## Calculated change in volume per atom, distance to the site's neighbours and substitution energy for gallium-doped crystals

The table holds the change in volume per atom, distance to the site's neighbours and substitution energy of 9 gallium-doped crystals. All values are my own calculations with PET-OMat-S, run in UPET 0.3.1.

\begin{tabular}{lrrrrr}
\hline
crystal & crystal structure & defect & change in volume (\%) & mean distance to neighbours (Å) & substitution energy (eV) \\
\hline
ScB2 & P6/mmm & Ga-doped, cell of 24 atoms & 5.211 & 2.018 & 2.372 \\
Al4CoAg & R-3m & Ga-doped, cell of 24 atoms & 2.332 & 2.629 & 0.815 \\
Co3Ru2Si5 & P4/mmm & Ga-doped, cell of 40 atoms & 1.723 & 2.686 & 2.858 \\
NiTe & NiAs type & Ga-doped, +0.5\% biaxial strain in the (0001) plane, cell of 32 atoms & 1.524 & 2.773 & 0.767 \\
TiNb2MoSi8 & C222 & Ga-doped, cell of 24 atoms & 0.828 & 2.857 & 0.433 \\
Si5Ge & Imm2 & Ga-doped, cell of 30 atoms & 0.748 & 2.422 & 0.340 \\
Ni3Si & Cu3Au type & Ga-doped, cell of 32 atoms & 0.728 & 2.515 & 0.585 \\
CdPt3 & Cu3Au type & Ga-doped, cell of 32 atoms & -0.870 & 2.799 & -0.918 \\
CdSnAs2 & I-42d & Ga-doped, cell of 32 atoms & -1.746 & 2.505 & -0.122 \\
\hline
\end{tabular}

On the whole, the substitution energy is higher where the change in volume per atom is larger. An exception I find is Ga-doped ScB2, whose change in volume per atom (5.211 %) is larger than that of Ga-doped Co3Ru2Si5 (1.723 %) while its substitution energy (2.372 eV) is lower than that of Ga-doped Co3Ru2Si5 (2.858 eV). The largest change in volume per atom here belongs to Ga-doped ScB2, at 5.211 %. At the other end is Ga-doped CdSnAs2, with −1.746 %. For the defect energies I assume neutral defects and atoms exchanged with the pure elements.